Using RPBE as implemented in SIESTA 5.4.2, the lattice parameter b, density and mean nearest-neighbour distance were computed for 6 crystals of space group C2/m that contain copper. The table summarizes these values.

| crystal | b (Å) | density (g/cm³) | mean nearest-neighbour distance (Å) |
|---|---|---|---|
| Al3Cu | 2.83 | 3.92 | 2.71 |
| Sr4CoCuN4 | 3.89 | 4.58 | 2.12 |
| LiCo2CuO4 | 2.91 | 5.11 | 1.88 |
| Al5NiCu2Rh2 | 4.07 | 6.05 | 2.50 |
| Al2Cu3 | 2.95 | 6.10 | 2.57 |
| BaCu2As2 | 4.40 | 6.22 | 2.73 |

Among the crystals in the table, BaCu2As2 has the largest lattice parameter b, at 4.40 Å, and Al3Cu the smallest, at 2.83 Å. The lattice parameter b and the density tend to rise together: most crystals with a larger lattice parameter b also have a higher density. A case that does not fit is that of Sr4CoCuN4 and LiCo2CuO4. The lattice parameter b is 3.89 Å for Sr4CoCuN4 and 2.91 Å for LiCo2CuO4, and the density is 4.58 g/cm³ and 5.11 g/cm³, so the crystal with the larger lattice parameter b here has the lower density.